Listed here are 7 point defects in crystals that contain silicon together with their change in volume per atom and distance to the site's neighbours, which were computed with PBEsol using the unnamed code.

```
crystal,crystal structure,defect,change in volume (%),mean distance to neighbours (Å)
Si4Ge3Sn4C5,Pm,20% P,7.3,2.275
Si,Ia-3,6.25% Bi,4.7,2.731
Si3SnC4,P3m1,"As-doped, −1.5% biaxial strain in the (0001) plane, cell of 32 atoms",1.9,2.222
SiGe9,I-4,"Sn-doped, cell of 40 atoms",1.5,2.591
Ti5Si3,P6_3/mcm,"Al-doped, cell of 48 atoms",0.6,2.727
Si2Ge3Sn5,R3m,"In-doped, cell of 30 atoms",-0.4,2.740
Hf3Co2Si3,Cmcm,8.33% Ti,-0.7,2.997
```

In general, a larger distance to the site's neighbours goes along with a smaller change in volume per atom in this set. Si with 6.25% Bi and Sn-doped SiGe9 go against this: Si with 6.25% Bi has the larger distance to the site's neighbours of the two (2.731 Å against 2.591 Å), yet its change in volume per atom is larger (4.7 % against 1.5 %). Averaged over the 3 entries that contain tin, the distance to the site's neighbours is 2.412 Å, compared with 2.761 Å for the rest.